The table lists the mean nearest-neighbour distance and band gap of 11 crystals that contain bromine. All values were calculated with r2SCAN in VASP.

```
crystal	structure	mean nearest-neighbour distance (Å)	band gap (eV)
Cs2SnPbBr6	I4/mmm	3.168	1.315
Ba2BrN	R-3m	2.964	1.307
CsPbBr3	I4/mcm	3.136	2.183
Cs2GeSnBr6	P4/mmm	3.039	0.241
TlBr	Cmcm	3.135	2.543
ScP2S4Br	P4/mmm	2.391	0.000
Ca4CBr4	I4/mmm	2.804	0.502
Pd2Sb2PBr	P2_1	2.561	0.000
Cd2AsBr	P-6m2	2.864	0.000
KSnI2Br	Amm2	3.045	0.729
Ga4As2BrCl	Pm	2.448	1.145
```

Crystals with a larger mean nearest-neighbour distance mostly have a larger band gap as well. An exception appears with Cs2GeSnBr6 and Ga4As2BrCl. With 3.039 Å, Cs2GeSnBr6 has the larger mean nearest-neighbour distance, while Ga4As2BrCl has 2.448 Å. The band gap of Cs2GeSnBr6, 0.241 eV, is smaller than the 1.145 eV of Ga4As2BrCl.